The table below lists the volume per atom and density of 13 crystals of two elements, as calculated with vdW-DF2 in VASP. Unlike the other quantities, the mean atomic mass is not calculated but derived from the chemical formula.

```
crystal,volume per atom (Å³),density (g/cm³),mean atomic mass (u)
SrCd (CsCl type),36.0,4.62,100.0
WC (WC type),11.2,14.58,97.9
HfC (rock salt),13.2,11.98,95.3
NaI (rock salt),35.4,3.51,74.9
CdS (wurtzite),28.1,4.27,72.2
BeTe (zinc blende),24.1,4.71,68.3
GaP (zinc blende),22.3,3.75,50.3
ZnS (wurtzite),21.6,3.74,48.7
Cu2O (Pn-3m),14.4,5.52,47.7
Al2O3 (R-3c),9.0,3.76,20.4
SiC (P6_3mc),10.8,3.07,20.0
BN (R3m),9.4,2.18,12.4
BN (zinc blende),6.1,3.37,12.4
```

In general, the density increases with the mean atomic mass, although the correspondence is not strict. NaI departs from this tendency. Its mean atomic mass is higher than that of Cu2O (74.9 u against 47.7 u), yet its density is lower (3.51 g/cm³ against 5.52 g/cm³). The lower density of NaI relative to Cu2O, despite its heavier atoms, follows from its volume per atom of 35.4 Å³, compared with 14.4 Å³. Density being mean atomic mass over volume per atom, no further explanation is required. At the extremes of the table are WC, whose density of 14.58 g/cm³ is the highest density listed, and BN (R3m), whose density of 2.18 g/cm³ is the lowest density. The 3 crystals that contain carbon have a mean density of 9.88 g/cm³, compared with 3.94 g/cm³ for the remainder.